### Change in volume per atom and distance to the site's neighbours computed for point defects in crystals that contain selenium

Calculated quantities: change in volume per atom and distance to the site's neighbours. Set: 10 point defects in crystals that contain selenium. Method: PBE+D3(BJ). Program: GPAW.

```
crystal     crystal structure                                                                defect  change in volume (%)  mean distance to neighbours (Å)
HgSe              zinc blende                                                              12.5% Al                  −1.4                             2.47
TaWSeS3                  P3m1                                            Nb-doped, cell of 24 atoms                  −0.2                             2.51
Nb2SeO3                  P3m1                        25% Ta, −3% biaxial strain in the (0001) plane                   0.3                             2.05
GaSe                 P6_3/mmc                                            Ge-doped, cell of 32 atoms                   0.4                             2.55
WMoSe3S                  P3m1                                            Sb-doped, cell of 24 atoms                   0.7                             2.75
GaIn3TeSe3               P3m1                                            Br-doped, cell of 32 atoms                   0.8                             2.88
HfSnSe2S2                P3m1                                                                25% Sb                   1.2                             3.03
TaTeSe                    R3m                                                                25% Bi                   1.4                             2.92
PtSe2               CdI2 type  Bi-doped, +1.6% biaxial strain in the (0001) plane, cell of 27 atoms                   2.0                             2.72
Mo2Se3S                  P3m1                                             I-doped, cell of 24 atoms                   3.3                             2.77
```

In general, where the distance to the site's neighbours is larger, the change in volume per atom is larger too. The tendency does not hold for Br-doped GaIn3TeSe3 compared with Bi-doped PtSe2. Although the distance to the site's neighbours of Br-doped GaIn3TeSe3 is larger (2.88 Å against 2.72 Å), its change in volume per atom, 0.8 %, is smaller than the 2.0 % of Bi-doped PtSe2. Another exception occurs for HfSnSe2S2 with 25% Sb relative to I-doped Mo2Se3S. Distance to the site's neighbours: 3.03 Å for HfSnSe2S2 with 25% Sb, 2.77 Å for I-doped Mo2Se3S, so the distance to the site's neighbours of HfSnSe2S2 with 25% Sb is larger. Change in volume per atom: 1.2 % for HfSnSe2S2 with 25% Sb, 3.3 % for I-doped Mo2Se3S, so the change in volume per atom of HfSnSe2S2 with 25% Sb is smaller. Of all entries, HfSnSe2S2 with 25% Sb has the largest distance to the site's neighbours, 3.03 Å, and Nb2SeO3 with 25% Ta the smallest, 2.05 Å. The distance to the site's neighbours is almost equal for Sb-doped WMoSe3S (2.75 Å) and I-doped Mo2Se3S (2.77 Å). The change in volume per atom, however, differs clearly: 0.7 % against 3.3 %.